### A data brief on crystals of three elements: band gap, Debye temperature and density

The band gap, Debye temperature and density shown for the following 15 crystals of three elements were obtained by calculation, with BLYP as the method and SIESTA 5.4.2 as the code. Unlike the other columns, the mean atomic mass is taken from the formula, not calculated.

```
crystal         structure  band gap (eV)  mean atomic mass (u)  elastic Debye temperature (K)  density (g/cm³)
B3PN2                Imm2          1.319                 15.24                        1407.11            3.117
KTaO3    cubic perovskite          1.982                 53.61                         588.52            6.667
NaTaO3   cubic perovskite          2.136                 50.39                         580.40            6.511
MgZrN2               P3m1          2.206                 35.89                         522.89            4.454
Al4AsP3               R3m          1.696                 34.47                         501.99            2.533
HfWO4              P4/mmm          0.000                 71.05                         473.01           10.819
TaAgO3   cubic perovskite          1.812                 67.36                         457.78            8.559
TiSiO4              F-43m          3.927                 23.32                         452.79            1.805
CaZrP2               R-3m          0.000                 48.31                         441.35            3.602
Zn4S3O              P-43m          1.085                 46.71                         366.39            4.064
Zn4SO3              P-43m          0.584                 42.70                         361.02            4.840
Zn2SO               P-4m2          0.625                 44.70                         351.14            4.433
Sc2PBr3            P4/mmm          0.000                 60.10                         310.05            3.734
CaZrSb2              R-3m          0.000                 93.71                         249.89            5.192
Sc2PI3             P4/mmm          0.000                 83.60                         248.18            4.342
```

The highest Debye temperature in the table belongs to B3PN2, at 1407.11 K, and the lowest to Sc2PI3, at 248.18 K. Crystals with a higher Debye temperature tend to have a larger band gap as well.

Compare B3PN2 with TiSiO4: the Debye temperature is 1407.11 K for B3PN2 and 452.79 K for TiSiO4, so B3PN2 has the higher Debye temperature. Its band gap, however, is smaller, 1.319 eV against 3.927 eV. The same kind of exception appears for HfWO4 and Zn4S3O. Of the two, HfWO4 has the higher Debye temperature, 473.01 K against 366.39 K, but its band gap is smaller: 0.000 eV against 1.085 eV for Zn4S3O. With BLYP, calculated volumes usually come out a little large, so densities come out a little low.